## Gap between filled and empty levels and maximum atomic spin moment across point defects in crystals that contain aluminium

The table lists the gap between filled and empty levels and maximum atomic spin moment of 14 point defects in crystals that contain aluminium. All values were calculated with PBEsol in Quantum ESPRESSO. Relaxation of the structures was done separately, with PBE.

| crystal | crystal structure | defect | gap between filled and empty levels (eV) | max. spin moment of an atom (μB) |
|---|---|---|---|---|
| Be2Al3GaO8 | Pm | Al vacancy (site 1 of 3), cell of 41 atoms | 0.000 | 0.77 |
| AlGa3O6 | R3 | 16.7% N | 0.382 | 0.57 |
| Sr4TaAlO8 | C2/m | 12.5% N | 0.459 | 0.56 |
| CsAlO2 | Fd-3m | Al vacancy, cell of 31 atoms | 0.042 | 0.52 |
| ScAl2GaO6 | R3 | Sc vacancy, cell of 39 atoms | 0.000 | 0.43 |
| LaYAl2O6 | R32 | Al vacancy, cell of 39 atoms | 0.053 | 0.36 |
| Al2O3 | C2/m | Zr-doped, cell of 30 atoms | 0.283 | 0.26 |
| AlGaS3 | C2/m | Ga vacancy, cell of 29 atoms | 0.085 | 0.25 |
| ScAlN2 | P3m1 | Ge-doped, cell of 36 atoms | 0.350 | 0.18 |
| AlGaO3 | R32 | Pb-doped, cell of 40 atoms | 0.000 | 0.13 |
| Al3InN4 | P-43m | Cd-doped, cell of 32 atoms | 0.000 | 0.12 |
| LiAlW2O8 | P2 | Al interstitial, cell of 25 atoms | 0.040 | 0.10 |
| AlBN2 | – | N vacancy (next to 2 B), sheet, cell of 31 atoms | 0.561 | 0.07 |
| AlN | wurtzite | N vacancy, cell of 35 atoms | 0.000 | 0.02 |

Knowing the maximum atomic spin moment of a crystal in this table says little about its gap between filled and empty levels.